## Selected crystals that contain oxygen and their calculated minimum direct gaps

Calculations with r2SCAN0 in the unnamed plane-wave code provided the minimum direct gaps of the 12 crystals that contain oxygen collected in the following table. The atomic positions and cell shapes were taken from earlier relaxations carried out with PBE. Unlike the other quantities, the mean atomic mass is determined by the formula alone and was not calculated.

```
crystal    structure  minimum direct gap (eV)  mean atomic mass (u)
TiSi3O8         P2/m                      3.9                  21.7
SnSO           P2_13                      1.8                  55.6
YbO        rock salt                      1.6                  94.5
ZrSiN2O         P2_1                      5.6                  32.7
NaTi2BiO6         R3                      5.3                  42.4
Si3GeO8         P2/m                      6.9                  23.7
Si3SnO8         P2/m                      5.9                  27.6
Li2PdO2         Immm                      4.8                  30.5
ScTaO4          P2/c                      6.8                  48.3
NaTi2BiO6       C2/m                      5.0                  42.4
TiSiN2O         P2_1                      4.8                  24.0
HfSO           P2_13                      5.8                  75.5
```

No evident connection between the mean atomic mass and the minimum direct gap can be discerned in these data. The largest minimum direct gap in the table belongs to Si3GeO8, with 6.9 eV. The smallest minimum direct gap is that of YbO, with 1.6 eV.